Table of maximum atomic spin moment and maximum gap near the Fermi level for point defects in crystals that contain oxygen

The table lists maximum atomic spin moment and maximum gap near the Fermi level for 12 point defects in crystals that contain oxygen, calculated with HSE06 in VASP. The calculations use structures relaxed previously with PBE.

```
crystal     crystal structure                                                                   defect  max. spin moment of an atom (μB)  max. gap near the Fermi level (eV)
SiO2                    I-42d        Al-doped, +1% biaxial strain in the (001) plane, cell of 24 atoms                             0.168                                 6.7
Si2GeO6                    C2                                                                   25% Al                             0.246                                 4.8
Hf3GeO8                 P-43m                                             Hf vacancy, cell of 23 atoms                             0.667                                 3.9
ScAlO3                     Cm                                                                   25% Ti                             0.779                                 3.0
MgZnO2                 Pmn2_1    Zn vacancy, +0.8% biaxial strain in the (001) plane, cell of 31 atoms                             0.434                                 2.6
ZnGa2O4                spinel                                                                  12.5% N                             0.501                                 2.3
MnO                      R-3m                                             Mn vacancy, cell of 27 atoms                             4.532                                 1.9
LiNbMnO4               P4_322                                      Li-on-Mn antisite, cell of 28 atoms                             4.543                                 1.6
ZnRh2O4                spinel                                             Rh vacancy, cell of 55 atoms                             0.110                                 1.4
Ba2TeO                   C2/m  O vacancy, +0.75% biaxial strain in the (11-20) plane, cell of 35 atoms                             0.000                                 1.1
KBa4Sb3O                 Fmmm                                               La-doped, cell of 36 atoms                             0.126                                 0.9
Li2NbMn3O8               C2/m                                               Mg-doped, cell of 28 atoms                             3.743                                 0.8
```

Here the maximum gap near the Fermi level gives no clear indication of the maximum atomic spin moment. Crystals that contain manganese (3 in the table) average 4.273 μB in maximum atomic spin moment, while the others average 0.337 μB. The largest maximum atomic spin moment belongs to the Li-on-Mn antisite in LiNbMnO4, at 4.543 μB, and the smallest maximum atomic spin moment to the O vacancy in Ba2TeO, at 0.000 μB.